The table below lists the band gaps of 11 crystals that contain gallium, calculated with LDA in SIESTA. The crystal structures used in these calculations had previously been relaxed with PBEsol. It should be kept in mind that the mean atomic mass follows from the formula and is therefore not an outcome of the calculations.

```
crystal        structure  band gap (eV)  mean atomic mass (u)
GaAlN2             P-4m2            3.0                    31
AlGaCu2Rh2Ru2       P4mm            0.0                    79
AlGa2N3             P3m1            2.5                    35
GaInTe2           I4/mcm            0.0                   110
VGaGeC              P3m1            0.0                    51
GaIn4N5             R-3m            0.2                    60
AlGaSbN             P3m1            0.0                    58
YSc2Ga2N5           R-3m            0.8                    39
Al2Ga3InN6          P3m1            1.2                    38
CaGa2Si2            P4mm            0.0                    47
NbGaO4              C2/m            3.5                    38
```

A tendency can be observed for the band gap to be smaller in crystals whose mean atomic mass is higher, though not without exceptions. The tendency does not hold for GaIn4N5 and CaGa2Si2. The mean atomic mass is 60 u for GaIn4N5 and 47 u for CaGa2Si2, but the band gap of GaIn4N5, 0.2 eV, is larger than the 0.0 eV of CaGa2Si2.